## Films that contain gallium and their minimum direct gap and electron affinity

PBEsol calculations performed in SIESTA provide the minimum direct gap and electron affinity of the 9 films that contain gallium collected here.

| crystal | crystal structure | film | minimum direct gap (eV) | electron affinity (eV) |
|---|---|---|---|---|
| Ga3Sb2As(110) | Cmc2_1 | 4.1 Å | 1.73 | 3.598 |
| GaInO3(10-11) | R-3 | 8.6 Å | 1.15 | 5.133 |
| AlGa4P5(11-20) | R3m | 7.7 Å | 1.55 | 4.212 |
| Al2Ga3P5(11-20) | R3m | 3.9 Å | 2.13 | 3.660 |
| ScGaO3(10-10) | P6_3/mmc | 11.4 Å | 1.95 | 3.322 |
| GaInP2(11-20) | P3m1 | 4.0 Å | 1.93 | 3.676 |
| GaInSbAs(11-20) | R3m | 8.8 Å | 0.85 | 3.831 |
| Ga2SbAs(11-20) | R3m | 4.2 Å | 1.60 | 3.619 |
| Ga5As2P3(110) | – | 10 Å, As at the surface | 1.54 | 4.207 |

The largest electron affinity in the table belongs to GaInO3(10-11) (5.133 eV), the smallest electron affinity to ScGaO3(10-10) (3.322 eV). Minimum direct gap and electron affinity are negatively correlated in this set: crystals whose minimum direct gap is larger mostly have a smaller electron affinity. The trend does not hold for AlGa4P5(11-20) and GaInSbAs(11-20). Although the minimum direct gap of AlGa4P5(11-20), 1.55 eV, is larger than that of GaInSbAs(11-20), 0.85 eV, the electron affinity of AlGa4P5(11-20) (4.212 eV) is larger than that of GaInSbAs(11-20) (3.831 eV).